Calculated change in volume per atom and distance to the site's neighbours: vanadium-doped crystals

Let me start with what is in the table: 11 vanadium-doped crystals and their change in volume per atom and distance to the site's neighbours, each value from an unnamed-code calculation with PBEsol.

<table>
<tr><th>crystal</th><th>crystal structure</th><th>defect</th><th>change in volume (%)</th><th>mean distance to neighbours (Å)</th></tr>
<tr><td>Ta15W</td><td>Pm-3m</td><td>V-doped, cell of 32 atoms</td><td>−0.76</td><td>2.8079</td></tr>
<tr><td>TiAl</td><td>C2/m</td><td>V-doped, cell of 36 atoms</td><td>−0.68</td><td>2.7968</td></tr>
<tr><td>TaTe4</td><td>P4/mcc</td><td>V-doped, cell of 40 atoms</td><td>−0.67</td><td>2.7957</td></tr>
<tr><td>Ti</td><td>hcp</td><td>V-doped, cell of 36 atoms</td><td>−0.61</td><td>2.8364</td></tr>
<tr><td>TiAlRu2</td><td>Heusler</td><td>V-doped, cell of 32 atoms</td><td>−0.51</td><td>2.5728</td></tr>
<tr><td>ZrHf3Ti2N6</td><td>C2/m</td><td>V-doped, cell of 24 atoms</td><td>−0.50</td><td>2.1779</td></tr>
<tr><td>TiPt3</td><td>P6_3/mmc</td><td>V-doped, cell of 32 atoms</td><td>−0.26</td><td>2.7514</td></tr>
<tr><td>Ru</td><td>hcp</td><td>V-doped, cell of 36 atoms</td><td>−0.08</td><td>2.6552</td></tr>
<tr><td>SiGe</td><td>zinc blende</td><td>V-doped, cell of 54 atoms</td><td>0.36</td><td>2.4283</td></tr>
<tr><td>NiO</td><td>R-3m</td><td>V-doped, cell of 52 atoms</td><td>0.57</td><td>2.0298</td></tr>
<tr><td>SiSn6O8</td><td>F-43m</td><td>V-doped, cell of 60 atoms</td><td>1.50</td><td>1.7348</td></tr>
</table>

If we look down the distance to the site's neighbours column, V-doped Ti has the largest distance to the site's neighbours, 2.8364 Å, while V-doped SiSn6O8 has the smallest distance to the site's neighbours, 1.7348 Å. Broadly, crystals with a larger change in volume per atom have a smaller distance to the site's neighbours, though not every pair follows this. One exception is V-doped Ti against V-doped TiAl: V-doped Ti has the larger change in volume per atom (−0.61 % against −0.68 %), yet its distance to the site's neighbours is larger, 2.8364 Å against 2.7968 Å.